Point defects in crystals that contain selenium: substitution energy, change in volume per atom and distance to the site's neighbours

Calculations with MACE-MPA-0 in MACE provided the substitution energy, change in volume per atom and distance to the site's neighbours of 8 point defects in crystals that contain selenium, which are summarized in the table below.

| crystal | crystal structure | defect | substitution energy (eV) | change in volume (%) | mean distance to neighbours (Å) |
|---|---|---|---|---|---|
| Rh3Pb2Se2 | R-3m | Mn-doped, cell of 28 atoms | 0.76 | -1.5 | 2.880 |
| MgZnSeS | Pmm2 | Br-doped, cell of 32 atoms | 0.01 | 0.0 | 2.750 |
| AlAgSe2 | I-42d | Sn-doped, cell of 32 atoms | 1.68 | 2.2 | 2.716 |
| Mg3SeS2 | C2/m | As-doped, +2% biaxial strain in the (11-20) plane, cell of 24 atoms | 2.15 | 1.3 | 2.653 |
| Zn3Se2S | P3m1 | Cl-doped, cell of 24 atoms | 0.18 | -0.5 | 2.606 |
| Ga2AgAsSe2 | I-4m2 | Ge-doped, cell of 30 atoms | 0.97 | 0.1 | 2.490 |
| MgCr5Se8 | F-43m | Mo-doped, cell of 28 atoms | 1.51 | 0.8 | 2.461 |
| MgZn5Se3S3 | P3m1 | Cu-doped, cell of 36 atoms | 1.23 | -0.2 | 2.404 |

Of all entries, Mn-doped Rh3Pb2Se2 shows the smallest change in volume per atom, -1.5 %, and Sn-doped AlAgSe2 the largest, 2.2 %. When the crystals are compared pairwise, the one with the larger change in volume per atom mostly has the higher substitution energy too. Not every pair follows the rule. For Br-doped MgZnSeS the change in volume per atom is 0.0 % and for Mn-doped Rh3Pb2Se2 it is -1.5 %, yet the substitution energy of Br-doped MgZnSeS (0.01 eV) is lower than that of Mn-doped Rh3Pb2Se2 (0.76 eV). The defects are neutral, and their energies refer to atoms exchanged with the pure elements.